### Calculated elastic constant C13, effective electron mass, Poisson's ratio and elastic constant C12 for crystals of space group P6_3/mmc that contain oxygen

These 9 crystals of space group P6_3/mmc that contain oxygen are listed with their elastic constant C13, effective electron mass, Poisson's ratio and elastic constant C12, which we calculated with PBE in VASP.

```
crystal   C13 (GPa)  electron mass (mₑ)  Poisson's ratio  C12 (GPa)
ScInO3           84               0.291            0.329     156.93
AlInO3          128               0.261            0.292     136.29
Zn2In2O5         80               0.133            0.353     135.47
GaInO3          118               0.176            0.310     133.91
Mg2In2O5         74               0.237            0.345     131.91
GaBiO3          133               0.312            0.358     109.66
YGaO3           134               0.348            0.308     105.88
GaAgO2           68               0.298            0.348      80.68
GaCuO2           91               0.451            0.328      79.00
```

The largest effective electron mass belongs to GaCuO2, at 0.451 mₑ, and the smallest effective electron mass to Zn2In2O5, at 0.133 mₑ. As the effective electron mass goes up, the elastic constant C12 mostly goes down.

ScInO3 breaks this: its effective electron mass is larger than that of GaInO3, 0.291 mₑ against 0.176 mₑ, yet its elastic constant C12 is higher, 156.93 GPa against 133.91 GPa. Averaged over the 5 crystals that contain indium, the effective electron mass is 0.220 mₑ, against 0.352 mₑ for the rest.